## Minimum optical phonon frequency and Young's modulus for crystals of space group Pmmm that contain gold

This table holds minimum optical phonon frequency and Young's modulus of 17 crystals of space group Pmmm that contain gold. None of it is measured. I calculated everything with PET-OMat-S in UPET.

```
crystal     min. optical phonon at Γ (cm⁻¹)  Young's modulus (GPa)
CuAgAuSn                                 40                  43.30
InCuAu2                                  33                  55.13
Ce4Cu2AuPd                              -44                  62.03
InAu2Pd                                  65                  72.14
Ce4Cu2AgAu                              -28                  79.39
InNiAu2                                  51                  79.72
Ce4CdCu2Au                               29                  83.28
CuAuPd4Sn2                               45                  99.03
Fe2Ni3Au3                                64                 120.82
Zn4AuPd2Pt                               71                 126.46
MnAlNiAu                                 49                 129.07
Fe2CoAu                                 117                 136.52
Mn2AlAu                                 120                 140.18
Zn6Ni5Au                                 83                 147.95
Ni3Au                                   109                 152.12
Fe2Co3Au3                                68                 163.71
Ni2AuIr                                  87                 204.42
```

The Young's modulus ranges from 43.30 GPa for CuAgAuSn to 204.42 GPa for Ni2AuIr. The Young's modulus and the minimum optical phonon frequency tend to rise together in this table.

One exception: CuAuPd4Sn2 has a higher Young's modulus than InAu2Pd, 99.03 GPa against 72.14 GPa, but its minimum optical phonon frequency is lower, 45 cm⁻¹ against 65 cm⁻¹. Compare Ce4Cu2AgAu and InNiAu2: Young's modulus 79.39 GPa and 79.72 GPa, nearly equal. Minimum optical phonon frequency -28 cm⁻¹ and 51 cm⁻¹, clearly apart. In this table I list a negative frequency where the mode is imaginary. An imaginary mode means the structure is not stable in this form.